# Crystals that contain copper: calculated Poisson's ratio and Debye temperature

We report the Poisson's ratio and Debye temperature of 17 crystals that contain copper, calculated at the PET-OMat-S level with UPET.

\begin{tabular}{lrrr}
\hline
crystal & structure & Poisson's ratio & elastic Debye temperature (K) \\
\hline
MnCuSe2 & P3m1 & 0.44 & 142.0 \\
CuSbS2 & R-3m & 0.44 & 161.1 \\
CuSn4 & Ccce & 0.35 & 166.1 \\
Cu3Au4PdSn4 & C2/m & 0.38 & 182.0 \\
InCuTeS & Cc & 0.32 & 223.5 \\
Al2Cu3Ag & P3m1 & 0.42 & 230.9 \\
NiCuSnBi & P3m1 & 0.32 & 236.9 \\
Al3CuAg & P3m1 & 0.39 & 267.3 \\
NiCu2Sn & Amm2 & 0.33 & 315.7 \\
Co3NiCu8Ag4 & P3m1 & 0.34 & 316.0 \\
Mg2CdCuO4 & Pm & 0.39 & 329.2 \\
Fe2NiCu4Pt & Amm2 & 0.35 & 331.8 \\
Cu3N & ReO3 type & 0.36 & 349.8 \\
Zn4Ni3Cu & I4/mmm & 0.33 & 369.5 \\
TiAl2Cu & Imm2 & 0.29 & 445.4 \\
NiCuRu4 & P-3m1 & 0.29 & 445.5 \\
Al5Cu2Ru3 & P2/m & 0.26 & 500.8 \\
\hline
\end{tabular}

The Debye temperature ranges from 142.0 K for MnCuSe2 to 500.8 K for Al5Cu2Ru3. Crystals with a higher Poisson's ratio tend to have a lower Debye temperature. Compare Cu3N and InCuTeS: the Poisson's ratio is higher for Cu3N (0.36 against 0.32), while the Debye temperature of Cu3N is higher (349.8 K against 223.5 K). We see the same departure for Fe2NiCu4Pt compared with NiCuSnBi. The Poisson's ratio is higher for Fe2NiCu4Pt (0.35 against 0.32), yet the Debye temperature is higher for Fe2NiCu4Pt (331.8 K against 236.9 K).